Outward shift of the neighbours, defect formation energy, maximum gap near the Fermi level and maximum shift of a host atom of nitrogen vacancies

Each row gives the outward shift of the neighbours, defect formation energy, maximum gap near the Fermi level and maximum shift of a host atom of one of 12 nitrogen vacancies, as calculated with PBEsol in VASP 6.6.1.

```
crystal     crystal structure                                               defect  mean outward shift of neighbours (Å)  defect formation energy (eV)  max. gap near the Fermi level (eV)  max. shift of a host atom (Å)
Ga4AsN3                 P-43m                          N vacancy, cell of 31 atoms                                 0.082                          0.46                                1.06                            0.4
Sc3GaIn3N7                R3m            N vacancy (site 2 of 7), cell of 41 atoms                                 0.075                          1.30                                0.43                            0.2
MgGeN2                   P3m1  N vacancy (next to 1 Ge and 3 Mg), cell of 35 atoms                                 0.017                          1.67                                0.72                            0.1
YSc3InN5                   Cm  N vacancy (next to 2 In and 4 Sc), cell of 29 atoms                                 0.057                          2.31                                0.36                            0.2
AlIn2N3                    Cm            N vacancy (site 2 of 6), cell of 35 atoms                                 0.037                          2.83                                1.31                            0.3
YInN2                    R-3m                          N vacancy, cell of 27 atoms                                 0.017                          3.01                                1.10                            0.1
HfSi5N8                   I-4           N vacancy (next to 2 Si), cell of 27 atoms                                -0.049                          3.08                                1.12                            0.3
Si5Ge7N16                  P1          N vacancy (site 10 of 16), cell of 27 atoms                                -0.072                          3.66                                1.26                            0.2
Ga4InN5                   I-4           N vacancy (next to 4 Ga), cell of 29 atoms                                -0.011                          3.71                                1.80                            0.0
Al2Ga2InN5                R3m            N vacancy (site 3 of 5), cell of 29 atoms                                -0.034                          4.02                                1.10                            0.0
ScAlInN3                 P3m1  N vacancy (next to 3 Al and 3 Sc), cell of 23 atoms                                 0.053                          4.25                                0.68                            0.1
Sc3GaIn4N8               P3m1            N vacancy (site 7 of 8), cell of 47 atoms                                 0.084                          4.28                                0.47                            0.2
```

As a rule, a larger outward shift of the neighbours goes with a smaller maximum gap near the Fermi level, though not in every case. The N vacancy in AlIn2N3 goes against this: its outward shift of the neighbours is larger than that of the N vacancy in Al2Ga2InN5 (0.037 Å against -0.034 Å), yet its maximum gap near the Fermi level is larger (1.31 eV against 1.10 eV).

The N vacancy in Ga4AsN3 has a larger outward shift of the neighbours than the N vacancy in YSc3InN5 (0.082 Å against 0.057 Å), yet a larger maximum gap near the Fermi level (1.06 eV against 0.36 eV). This pair is a further exception. The largest outward shift of the neighbours in the table belongs to the N vacancy in Sc3GaIn4N8 (0.084 Å), the smallest to the N vacancy in Si5Ge7N16 (-0.072 Å). The 4 crystals that contain scandium have a mean outward shift of the neighbours of 0.067 Å, the others one of -0.002 Å.

The energies are for neutral defects, with the pure elements as the source and sink of atoms.